### Mean nearest-neighbour distance, minimum direct gap and density of crystals of three elements

Below are mean nearest-neighbour distance, minimum direct gap and density for 18 crystals of three elements. The values were computed with LDA, using the unnamed plane-wave code.

| crystal | mean nearest-neighbour distance (Å) | minimum direct gap (eV) | density (g/cm³) |
|---|---|---|---|
| Ba2Cl2O (Ibam) | 2.71 | 3.074 | 4.50 |
| Bi2SeO2 (I4/mmm) | 2.48 | 1.528 | 9.89 |
| GaInP2 (P3m1) | 2.40 | 0.628 | 4.63 |
| AlAgS2 (P3m1) | 2.38 | 1.931 | 4.76 |
| AlGa2P3 (P3m1) | 2.34 | 1.430 | 3.64 |
| Al3BAs4 (P-43m) | 2.24 | 1.148 | 4.10 |
| Cs2PdC2 (P-3m1) | 2.18 | 1.701 | 4.90 |
| CaZn3O4 (C2/m) | 2.09 | 1.918 | 6.12 |
| ScInN2 (P3m1) | 2.09 | 1.164 | 5.52 |
| ZrHfO4 (P2_1/c) | 2.07 | 3.715 | 7.50 |
| GeSnO4 (P-3m1) | 2.00 | 2.316 | 5.91 |
| NbAsO4 (Cmmm) | 1.99 | 0.471 | 5.54 |
| CdTiO3 (R-3) | 1.93 | 3.168 | 6.11 |
| Na2PdC2 (P-3m1) | 1.92 | 0.752 | 3.46 |
| In3BN4 (P3m1) | 1.91 | 0.277 | 6.68 |
| WTeO6 (R-3) | 1.89 | 2.582 | 7.14 |
| Al3BN4 (P-43m) | 1.72 | 3.301 | 3.40 |
| SnSiO4 (P-6m2) | 1.67 | 2.906 | 2.66 |

In this table, mean nearest-neighbour distance does not follow minimum direct gap in any clear way. The 3 crystals that contain indium have a mean minimum direct gap of 0.690 eV, the others one of 2.129 eV. Measured volumes are usually slightly larger than those from LDA, so the densities here are likely slightly too high.